**Minimum direct gap and ionisation energy of films that contain calcium**

This table covers 18 films that contain calcium. The columns give minimum direct gap and ionisation energy, calculated with PBE using VASP 6.6.1.

```
crystal,crystal structure,film,minimum direct gap (eV),ionisation energy (eV)
CaF2(111),fluorite,6.4 Å,6.7,8.007
SrCa2F6(110),–,"10 Å, F at the surface",6.5,7.863
Ca2ClF3(111),–,"13 Å, Cl at the surface",5.5,8.564
CaClF(11-20),P6_3/mmc,7.8 Å,5.3,7.056
Ca2HF3(111),–,"13 Å, H at the surface",5.0,5.981
Ca2BrF3(111),–,"13 Å, Br at the surface",4.3,7.510
CaSeO3(110),Pnma,10.3 Å,4.2,6.127
CaMoO4(001),I4_1/a,8.7 Å,3.3,7.504
CaCN2(11-20),R-3m,7.4 Å,3.2,4.657
CaMgZnO3(001),–,"9 Å, Ca at the surface",1.3,2.885
CaZn2CdO4(110),–,"9 Å, Ca at the surface",1.1,3.897
CaHfPN(11-20),R3m,7.0 Å,1.0,3.834
CaZn2As2(10-11),P-3m1,6.4 Å,0.9,4.742
CaGaGeH(11-20),P3m1,10.4 Å,0.7,4.161
Ca2Zn3CdSb4(10-11),–,"14 Å, Cd at the surface",0.5,3.900
SrCaCu2Sb2(11-20),P-3m1,9.0 Å,0.5,3.362
CaMg2Bi2(0001),P-3m1,22.8 Å,0.5,3.749
CaCd2As2(11-20),P-3m1,8.9 Å,0.4,4.261
```

The minimum direct gap ranges from 0.4 eV for CaCd2As2(11-20) to 6.7 eV for CaF2(111). Where the ionisation energy is higher, the minimum direct gap is usually larger too. One exception involves CaCd2As2(11-20) and CaMgZnO3(001). Of the two, CaCd2As2(11-20) has the higher ionisation energy, 4.261 eV to 2.885 eV. Its minimum direct gap, at 0.4 eV, is smaller than the 1.3 eV of CaMgZnO3(001). The 6 crystals that contain fluorine have a mean minimum direct gap of 5.5 eV. The others average 1.5 eV.